# Crystals of space group P1: calculated formation energy, band gap, density and volume per atom

Listed below are 11 crystals of space group P1 with their formation energy, band gap, density and volume per atom, all calculated with PBEsol using the unnamed plane-wave code.

<table>
<tr><th>crystal</th><th>formation energy (eV/atom)</th><th>band gap (eV)</th><th>density (g/cm³)</th><th>volume per atom (Å³)</th></tr>
<tr><td>ZrTiV2O8</td><td>-2.806</td><td>0.00</td><td>4.931</td><td>10.35</td></tr>
<tr><td>MgZn3In6Cd6</td><td>0.052</td><td>0.00</td><td>7.608</td><td>21.61</td></tr>
<tr><td>Al5Ga2InAs2P6</td><td>-0.446</td><td>1.38</td><td>3.495</td><td>21.52</td></tr>
<tr><td>Si3CO8</td><td>-2.347</td><td>5.80</td><td>2.199</td><td>14.11</td></tr>
<tr><td>Nb4As3P</td><td>-0.836</td><td>0.00</td><td>7.778</td><td>16.74</td></tr>
<tr><td>Si3SnO8</td><td>-2.430</td><td>3.66</td><td>2.421</td><td>18.92</td></tr>
<tr><td>PdPt3Si2Ge2</td><td>-0.616</td><td>0.00</td><td>11.993</td><td>15.46</td></tr>
<tr><td>Si3GeAs4SeO</td><td>-0.313</td><td>0.40</td><td>3.988</td><td>22.97</td></tr>
<tr><td>ZnCu2GeTeSe3</td><td>-0.279</td><td>0.00</td><td>5.779</td><td>22.61</td></tr>
<tr><td>HfMn3Fe3Si4Ge2</td><td>-0.509</td><td>0.00</td><td>7.869</td><td>12.47</td></tr>
<tr><td>In4B2As5P</td><td>0.006</td><td>0.00</td><td>5.574</td><td>22.01</td></tr>
</table>

The formation energy and the volume per atom tend to rise together across the table. An exception appears when HfMn3Fe3Si4Ge2 is compared with Si3SnO8. With a formation energy of -0.509 eV/atom against -2.430 eV/atom, HfMn3Fe3Si4Ge2 has the higher formation energy, while its volume per atom (12.47 Å³) is smaller than that of Si3SnO8 (18.92 Å³).

For the 3 crystals that contain indium, the mean volume per atom is 21.71 Å³, against 16.70 Å³ for the rest. The values of volume per atom span from 22.97 Å³ for Si3GeAs4SeO down to 10.35 Å³ for ZrTiV2O8.